### Computed volume per atom and density of crystals of space group P6_3mc that contain sulfur

The table holds calculated volume per atom and density. It covers 7 crystals of space group P6_3mc that contain sulfur. The method is optB88-vdW, and the program is SIESTA. The mean atomic mass is derived from the formula, not from the calculations.

```
crystal,mean atomic mass (u),volume per atom (Å³),density (g/cm³)
TiS2,37.33,19.59,3.2
ZrS2,51.78,22.89,3.8
ZnS,48.72,20.46,4.0
ZnIn2S4,60.47,23.85,4.2
SnS2,60.94,23.51,4.3
Zn2SeS,60.45,22.17,4.5
HfS2,80.87,22.42,6.0
```

Crystals with a larger volume per atom mostly have a higher mean atomic mass as well. ZnIn2S4 and HfS2 are one exception to this. The volume per atom of ZnIn2S4 is larger (23.85 Å³ against 22.42 Å³). Its mean atomic mass is lower (60.47 u against 80.87 u). The volume per atom ranges from 19.59 Å³ for TiS2 to 23.85 Å³ for ZnIn2S4.